**Results for crystals of space group R-3m: elastic constant C44, mean nearest-neighbour distance and elastic constant C33**

For 11 crystals of space group R-3m, I calculated the elastic constant C44, mean nearest-neighbour distance and elastic constant C33 with PBEsol as implemented in the unnamed code. The results are collected in the following table.

```
crystal     C44 (GPa)  mean nearest-neighbour distance (Å)  C33 (GPa)
ThB2C           94.44                                1.771     346.33
WB3            277.82                                1.866     475.19
Ta3Al4C6       147.08                                2.057     428.56
VMoC2          239.54                                2.096     555.30
Ti3Nb2N5       221.21                                2.127     488.65
TiNbAl2Ru4     109.66                                2.610     384.46
CsCd4P3         20.90                                2.708      66.54
SrHfP2          71.05                                2.726     149.62
CsLuS2          28.99                                2.870     100.85
MgIn            27.53                                3.070      74.99
Cs4PdPt          6.97                                3.456      17.18
```

I obtain the largest mean nearest-neighbour distance for Cs4PdPt, with 3.456 Å, and the smallest for ThB2C, with 1.771 Å. In general, the mean nearest-neighbour distance is smaller where the elastic constant C44 is higher, though not in every case. This does not hold for VMoC2 and ThB2C. Although the elastic constant C44 of VMoC2 is higher (239.54 GPa compared with 94.44 GPa), its mean nearest-neighbour distance of 2.096 Å is larger than the 1.771 Å of ThB2C.